# Defect formation energy and density of states near the Fermi level of point defects in crystals that contain niobium

For 15 point defects in crystals that contain niobium, the defect formation energy and density of states near the Fermi level listed here come from calculations with r2SCAN, carried out in VASP.

| crystal | crystal structure | defect | defect formation energy (eV) | DOS within 0.4 eV of the Fermi level (states/eV per atom) |
|---|---|---|---|---|
| NbSi2 | P6_222 | Si-on-Nb antisite, cell of 27 atoms | 5.603 | 0.297 |
| NbVC | P3m1 | V vacancy, cell of 26 atoms | 4.555 | 0.598 |
| TaNbN2 | P-6m2 | N vacancy, cell of 47 atoms | 3.155 | 0.209 |
| Ta7Nb9 | Pm-3m | Nb vacancy (next to 8 Nb), cell of 31 atoms | 2.528 | 1.178 |
| Nb6BiSb | Pm-3 | Nb-on-Sb antisite, cell of 32 atoms | 1.466 | 0.648 |
| Hf2Ta3Nb3C8 | Cm | C vacancy (site 5 of 8), cell of 31 atoms | 1.266 | 0.296 |
| TaNbAl12Mo2 | Pmmm | Al vacancy (site 3 of 6), cell of 31 atoms | 1.198 | 0.243 |
| NbV3O8 | Cmmm | O interstitial, cell of 25 atoms | 0.950 | 0.200 |
| Nb2Si3C5 | Imm2 | C vacancy (site 2 of 3), cell of 29 atoms | 0.635 | 0.380 |
| Nb2VCN2 | I4/mmm | C vacancy, cell of 29 atoms | 0.151 | 0.384 |
| Ti5Nb | P6/mmm | Nb-on-Ti antisite (11-fold site), cell of 36 atoms | -0.048 | 1.140 |
| TaNbCN | Pmm2 | H interstitial, cell of 33 atoms | -0.143 | 0.447 |
| TiNbSi4 | Amm2 | Si vacancy (site 2 of 4), cell of 29 atoms | -0.377 | 0.307 |
| Hf2Ta3NbC6 | Pm | Hf-on-Ta antisite (site 3 of 3), cell of 24 atoms | -0.957 | 0.251 |
| Nb15In | Pm-3m | N interstitial, cell of 33 atoms | -2.406 | 0.983 |

No consistent relation between the defect formation energy and the density of states near the Fermi level emerges from these values. The density of states near the Fermi level spans a range from 0.200 states/eV per atom for the O interstitial in NbV3O8 up to 1.178 states/eV per atom for the Nb vacancy in Ta7Nb9.

All defects are taken as neutral, with energies given for atoms exchanged with the pure elements.